## Current results on mean nearest-neighbour distance and surface energy for films with (001) faces that contain oxygen

This report covers 11 films with (001) faces that contain oxygen. For each of them I calculated the mean nearest-neighbour distance and surface energy with SevenNet-l3i5 in SevenNet 0.13.0, and the table gives the values.

```
crystal       crystal structure    film  mean nearest-neighbour distance (Å)  surface energy (J/m²)
Sr2TiO4(001)             I4/mmm  18.8 Å                               2.1395                  0.647
SnO2(001)                 Fd-3m  11.2 Å                               2.1016                  0.820
HfCdO3(001)                C2/m   7.1 Å                               2.0507                  0.836
HfGeO4(001)              I4_1/a   5.2 Å                               1.8469                  0.872
HfTiO4(001)                P2/c  10.1 Å                               1.9551                  1.035
LaScO3(001)                Pnma   5.6 Å                               2.0995                  1.040
TaNO(001)                  C2/m  12.8 Å                               1.9445                  1.088
TaGaO4(001)                P2/c  12.4 Å                               1.9265                  1.296
Ti2O3(001)                 Pnma   4.1 Å                               1.9111                  1.380
SiGeO4(001)              P2_1/c   9.4 Å                               1.7363                  1.456
AlGaO3(001)                C2/m  11.0 Å                               1.8328                  1.869
```

I find the largest mean nearest-neighbour distance for Sr2TiO4(001), at 2.1395 Å, and the smallest mean nearest-neighbour distance for SiGeO4(001), at 1.7363 Å. On the whole, a lower surface energy is mostly found in the crystals whose mean nearest-neighbour distance is larger. The trend fails for TaNO(001) and HfGeO4(001). TaNO(001) leads in mean nearest-neighbour distance, 1.9445 Å to 1.8469 Å, and yet its surface energy of 1.088 J/m² is higher than the 0.872 J/m² of HfGeO4(001). HfGeO4(001) and AlGaO3(001) have nearly the same mean nearest-neighbour distance (1.8469 Å and 1.8328 Å), yet their surface energy differs clearly, at 0.872 J/m² against 1.869 J/m².